Each row is one of 10 crystals of space group Cm. The columns give the density, mean nearest-neighbour distance and band gap. These are calculated values, obtained with PBEsol in Quantum ESPRESSO 7.5.

| crystal | density (g/cm³) | mean nearest-neighbour distance (Å) | band gap (eV) |
|---|---|---|---|
| Al4InSb5 | 4.591 | 2.6744 | 1.019 |
| Au3Sn2Sb2 | 10.983 | 2.8382 | 0.000 |
| MgVPO6 | 3.138 | 1.6541 | 2.158 |
| GaB2SbN2 | 4.518 | 1.6796 | 0.160 |
| Y2Sc3InN6 | 5.674 | 2.2616 | 0.625 |
| Ga2In4SbAs2P3 | 5.170 | 2.4964 | 0.000 |
| Y2AlGa3N6 | 5.297 | 1.9743 | 1.653 |
| NbWSi3Ge | 8.426 | 2.6344 | 0.000 |
| B6PN5 | 3.388 | 1.5965 | 1.049 |
| Au4As5P | 9.266 | 2.4066 | 0.000 |

The table shows a trend. Where the band gap is larger, the density is mostly lower. Y2AlGa3N6 is an exception. Its band gap is larger than that of GaB2SbN2 (1.653 eV against 0.160 eV). Yet its density is higher: 5.297 g/cm³ against 4.518 g/cm³.